**Computed elastic constant C12, band gap and longitudinal speed of sound for a set of crystals that contain calcium**

The following table reports calculated elastic constant C12, band gap and longitudinal speed of sound for 11 crystals that contain calcium, obtained with PBE in the unnamed code. With PBE, calculated band gaps usually fall below the measured ones. The calculations leave open whether all of the crystals considered can be made, as some of them exist only on paper.

```
crystal             structure  C12 (GPa)  band gap (eV)  longitudinal speed of sound (km/s)
CaTiO3       cubic perovskite       97.9           1.89                                9.03
SrCaTa2O6              P4/mmm       83.5           0.00                                6.12
SrCa2F6                I4/mmm       61.1           6.91                                5.82
CaNi5                  P6/mmm       79.4           0.00                                5.65
BaCa4Si3               P4/mmm       22.8           0.00                                5.13
CaCu5                  P6/mmm       62.9           0.00                                4.75
CaPd5                  P6/mmm       80.4           0.00                                4.62
Ca2CdHgS4                P3m1       38.1           0.88                                3.84
CaAg                CsCl type       25.5           0.00                                3.49
Cs4RbCa2As3            I4/mmm       14.0           0.25                                2.82
CaEu                  WC type       14.7           0.00                                2.62
```

Of all entries, the elastic constant C12 is highest for CaTiO3, at 97.9 GPa, and lowest for Cs4RbCa2As3, at 14.0 GPa. A higher longitudinal speed of sound is, for most of the crystals, accompanied by a higher elastic constant C12. This trend is not without exceptions. SrCa2F6 has a higher longitudinal speed of sound than CaPd5 (5.82 km/s against 4.62 km/s), yet its elastic constant C12 is lower (61.1 GPa against 80.4 GPa).